# Crystals that contain indium: transverse speed of sound, longitudinal speed of sound and volume per atom

Below are transverse speed of sound, longitudinal speed of sound and volume per atom of 8 crystals that contain indium. None of the values is measured. They were computed in the unnamed code with r2SCAN+rVV10.

```json
[
  {"crystal": "InNi (CsCl type)", "transverse speed of sound (km/s)": 2.22, "longitudinal speed of sound (km/s)": 4.6, "volume per atom (Å³)": 14.908},
  {"crystal": "GaInAs2 (P-4m2)", "transverse speed of sound (km/s)": 2.56, "longitudinal speed of sound (km/s)": 4.6, "volume per atom (Å³)": 25.221},
  {"crystal": "GaInAs2 (Amm2)", "transverse speed of sound (km/s)": 2.57, "longitudinal speed of sound (km/s)": 4.6, "volume per atom (Å³)": 25.187},
  {"crystal": "In2Ag3BiO6 (C2/m)", "transverse speed of sound (km/s)": 1.84, "longitudinal speed of sound (km/s)": 4.5, "volume per atom (Å³)": 15.643},
  {"crystal": "In6SbAs2P3 (P31m)", "transverse speed of sound (km/s)": 2.35, "longitudinal speed of sound (km/s)": 4.4, "volume per atom (Å³)": 27.744},
  {"crystal": "Al3In3Bi3As2P (Cm)", "transverse speed of sound (km/s)": 2.13, "longitudinal speed of sound (km/s)": 3.9, "volume per atom (Å³)": 29.366},
  {"crystal": "In2CuAgSe4 (I-4)", "transverse speed of sound (km/s)": 1.72, "longitudinal speed of sound (km/s)": 3.8, "volume per atom (Å³)": 25.835},
  {"crystal": "InAgSe2 (I-42d)", "transverse speed of sound (km/s)": 1.46, "longitudinal speed of sound (km/s)": 3.5, "volume per atom (Å³)": 27.598}
]
```

The volume per atom and the longitudinal speed of sound tend to move in opposite directions. Crystals with a larger volume per atom mostly have a lower longitudinal speed of sound. The trend fails for GaInAs2 (P-4m2) and In2Ag3BiO6. By volume per atom, GaInAs2 (P-4m2) is ahead: 25.221 Å³ against 15.643 Å³. By longitudinal speed of sound, the result is higher for GaInAs2 (P-4m2): 4.6 km/s against 4.5 km/s. Split the table by whether the crystals contain arsenic. The 4 that do average 26.880 Å³ in volume per atom. The rest average 20.996 Å³. For volume per atom, Al3In3Bi3As2P leads with 29.366 Å³. InNi comes last with 14.908 Å³.